### Computed minimum direct gap, ionisation energy and electron affinity for films with (11-20) faces

I computed the minimum direct gap, ionisation energy and electron affinity of 9 films with (11-20) faces at the MS2 level with VASP, and the table below summarizes the values. Prior to these calculations, the crystal structures were relaxed with PBE.

```
crystal          crystal structure    film  minimum direct gap (eV)  ionisation energy (eV)  electron affinity (eV)
Na2BrCl(11-20)                R-3m  10.4 Å                    4.412                   6.258                     1.8
Mg3Se2S(11-20)                P3m1   8.3 Å                    3.414                   6.465                     3.1
NaAuTe(11-20)             P6_3/mmc   4.7 Å                    0.697                   3.786                     3.1
Cd2TeSe(11-20)                P3m1   4.5 Å                    2.376                   5.856                     3.5
GaInP2(11-20)                  R3m   8.1 Å                    1.855                   5.515                     3.9
AlGa2As3(11-20)               P3m1   8.1 Å                    1.636                   5.328                     4.0
GeTe(11-20)                    R3m  12.7 Å                    0.753                   4.886                     4.2
Al5As4P(11-20)                 R3m   8.0 Å                    1.725                   5.739                     4.2
InN(11-20)                wurtzite   7.1 Å                    0.689                   5.403                     4.8
```

In general, the minimum direct gap is smaller where the electron affinity is larger, though not in every case. This does not hold for Al5As4P(11-20) and NaAuTe(11-20). Although the electron affinity of Al5As4P(11-20) is larger (4.2 eV compared with 3.1 eV), its minimum direct gap of 1.725 eV is larger than the 0.697 eV of NaAuTe(11-20).